Calculated here with PBE in the unnamed code: outward shift of the neighbours and maximum shift of a host atom of 18 cadmium vacancies in crystals that contain sulfur, one row per crystal.

\begin{tabular}{lrrrr}
\hline
crystal & crystal structure & defect & mean outward shift of neighbours (Å) & max. shift of a host atom (Å) \\
\hline
Zn4Cd4Te7S & Cm & Cd vacancy (site 3 of 4), cell of 31 atoms & -0.200 & 0.707 \\
Zn3Cd3TeSe3S2 & P31m & Cd vacancy, cell of 35 atoms & -0.202 & 0.408 \\
MgCdSeS & P3m1 & Cd vacancy, cell of 35 atoms & -0.181 & 0.264 \\
Cd4Hg2Se5S & Cm & Cd vacancy (site 1 of 4), cell of 35 atoms & -0.194 & 0.250 \\
Cd4SeS3 & P3m1 & Cd vacancy (site 1 of 4), cell of 31 atoms & -0.076 & 0.243 \\
MgCd4Te4S & Cm & Cd vacancy (site 1 of 4), cell of 29 atoms & -0.170 & 0.237 \\
CdHgSeS & P3m1 & Cd vacancy, cell of 35 atoms & -0.080 & 0.235 \\
Cd5Se4S & Imm2 & Cd vacancy (next to 4 Se), cell of 29 atoms & -0.183 & 0.223 \\
Be3CdTe2S2 & R3m & Cd vacancy, cell of 31 atoms & -0.162 & 0.221 \\
Cd2Hg2SeS3 & R3m & Cd vacancy (next to 1 S and 3 Se), cell of 31 atoms & -0.194 & 0.205 \\
ZnCd3Se2S2 & Cm & Cd vacancy (next to 2 S and 2 Se), cell of 31 atoms & -0.085 & 0.201 \\
ZnCd3Se3S & R3m & Cd vacancy, cell of 31 atoms & -0.141 & 0.199 \\
Cd6TeSe2S3 & Cm & Cd vacancy (site 6 of 6), cell of 35 atoms & -0.050 & 0.169 \\
Cd6TeSe4S & P3m1 & Cd vacancy (site 6 of 6), cell of 35 atoms & -0.082 & 0.138 \\
CdCu2SnS4 & I-42m & Cd vacancy, cell of 31 atoms & -0.134 & 0.136 \\
MgCdS2 & P3m1 & Cd vacancy, cell of 35 atoms & -0.012 & 0.129 \\
Cd2SeS & Pm & Cd vacancy (site 2 of 8), cell of 31 atoms & 0.007 & 0.098 \\
CdS & I-4m2 & Cd vacancy, +2\% biaxial strain in the (001) plane, cell of 31 atoms & -0.016 & 0.071 \\
\hline
\end{tabular}

Range of maximum shift of a host atom: from 0.071 Å for the Cd vacancy in CdS up to 0.707 Å for the Cd vacancy in Zn4Cd4Te7S. Crystals with a larger outward shift of the neighbours tend to have a smaller maximum shift of a host atom, though not in every case. An exception is the Cd vacancy in Cd4SeS3 against the Cd vacancy in Cd2Hg2SeS3. Its outward shift of the neighbours is larger (-0.076 Å against -0.194 Å), yet its maximum shift of a host atom is larger (0.243 Å against 0.205 Å). A pair worth recording: the Cd vacancy in Zn4Cd4Te7S and the Cd vacancy in Zn3Cd3TeSe3S2, nearly matched in outward shift of the neighbours (-0.200 Å, -0.202 Å) but clearly apart in maximum shift of a host atom (0.707 Å, 0.408 Å). The 4 crystals that contain zinc have a mean maximum shift of a host atom of 0.379 Å, against 0.187 Å for the rest.